For 14 films with (11-20) faces we ran PW91 calculations in SIESTA. The table shows the resulting band gap, ionisation energy and electron affinity. We did not relax the structures with the same method. They had already been relaxed with PBEsol.

```
crystal,crystal structure,film,band gap (eV),ionisation energy (eV),electron affinity (eV)
VGaC2(11-20),P6_3mc,5.0 Å,0.3,4.3,4.0
TiSiC2(11-20),P6_3mc,6.4 Å,0.8,4.2,3.4
AlBN2(11-20),R3m,4.3 Å,1.0,4.8,3.8
Pb5Te2Se2S(11-20),R3m,8.8 Å,1.1,4.7,3.6
In2SbP(11-20),P3m1,8.7 Å,1.2,4.9,3.7
Al2PN(11-20),P3m1,5.2 Å,1.4,5.3,3.9
Cd4HgTe5(11-20),R3m,6.9 Å,1.6,5.1,3.5
ScZnInO4(11-20),R3m,6.8 Å,2.0,5.4,3.4
HgCdSe2(11-20),P3m1,4.3 Å,2.1,5.6,3.5
AlInP2(11-20),R3m,4.0 Å,2.1,5.7,3.6
Si(11-20),P6_3/mmc,"5.7 Å, H-capped",2.3,5.3,3.1
Mg2Zn3Se2S3(11-20),R3m,5.9 Å,3.0,6.0,3.0
LaYO3(11-20),P3m1,3.8 Å,3.3,4.2,0.9
KNaI2(11-20),R-3m,7.1 Å,3.4,4.9,1.5
```

VGaC2(11-20) comes out on top in electron affinity, at 4.0 eV, while LaYO3(11-20) sits at the bottom with 0.9 eV. On the whole, a larger electron affinity goes with a smaller band gap in this table. Expect some exceptions.

Compare Al2PN(11-20) with TiSiC2(11-20): Al2PN(11-20) has a larger electron affinity (3.9 eV versus 3.4 eV), and still its band gap of 1.4 eV is larger than the 0.8 eV of TiSiC2(11-20). Another exception is AlInP2(11-20): it has a larger electron affinity than Cd4HgTe5(11-20) (3.6 eV versus 3.5 eV), but its band gap is larger (2.1 eV versus 1.6 eV).